Data memo: density of states near the Fermi level, maximum atomic spin moment, volume per atom and degree of spin polarisation near the Fermi level of crystals of space group C2/m

Below are calculated values of density of states near the Fermi level, maximum atomic spin moment, volume per atom and degree of spin polarisation near the Fermi level for 7 crystals of space group C2/m. All calculations used PBEsol in VASP.

| crystal | DOS within 0.2 eV of the Fermi level (states/eV per atom) | max. spin moment of an atom (μB) | volume per atom (Å³) | degree of spin polarisation (%) |
|---|---|---|---|---|
| NaScMn4As4 | 0.605 | 1.92 | 15.5 | 24.72 |
| Sr2TaRuO6 | 0.348 | 0.74 | 12.4 | 78.56 |
| Mn3As2 | 0.872 | 2.88 | 13.3 | 13.20 |
| FePt3 | 1.075 | 3.04 | 14.3 | 22.69 |
| Fe5Pt2 | 0.997 | 2.69 | 12.7 | 52.09 |
| AlFeBi2O6 | 0.292 | 2.09 | 11.0 | 60.40 |
| Co3Pt2 | 0.990 | 1.76 | 12.4 | 60.64 |

NaScMn4As4 has the largest volume per atom in the table, 15.5 Å³, and AlFeBi2O6 the smallest, 11.0 Å³. Most crystals with a higher degree of spin polarisation near the Fermi level show a smaller volume per atom. One exception is NaScMn4As4 against Mn3As2: NaScMn4As4 has the higher degree of spin polarisation near the Fermi level (24.72 % against 13.20 %), yet its volume per atom is larger (15.5 Å³ against 13.3 Å³).